Fermi velocity and density of states near the Fermi level of crystals that contain carbon

The table below gives Fermi velocity and density of states near the Fermi level for 7 crystals that contain carbon, all calculated with PBEsol using Quantum ESPRESSO. The crystal structures were relaxed with LDA before these calculations.

| crystal | structure | mean Fermi velocity (×10⁵ m/s) | DOS within 0.2 eV of the Fermi level (states/eV per atom) |
|---|---|---|---|
| TiVCN | P4/mmm | 5.060 | 0.51 |
| TaC | zinc blende | 7.052 | 0.35 |
| SiC | WC type | 10.871 | 0.28 |
| TiCrCN | P4/mmm | 3.389 | 0.63 |
| WC | zinc blende | 4.746 | 0.48 |
| MoC | zinc blende | 3.986 | 0.59 |
| TiMoCN | P4/mmm | 6.339 | 0.49 |

The highest density of states near the Fermi level in the table belongs to TiCrCN (0.63 states/eV per atom), the lowest to SiC (0.28 states/eV per atom). I see a general tendency for a higher Fermi velocity to go with a lower density of states near the Fermi level.

TiVCN does not fit the trend. Compared with WC, its Fermi velocity is higher (5.060 ×10⁵ m/s against 4.746 ×10⁵ m/s), while its density of states near the Fermi level is higher (0.51 states/eV per atom against 0.48 states/eV per atom). Mean density of states near the Fermi level: 0.54 states/eV per atom for the 3 crystals that contain titanium, 0.42 states/eV per atom for all others.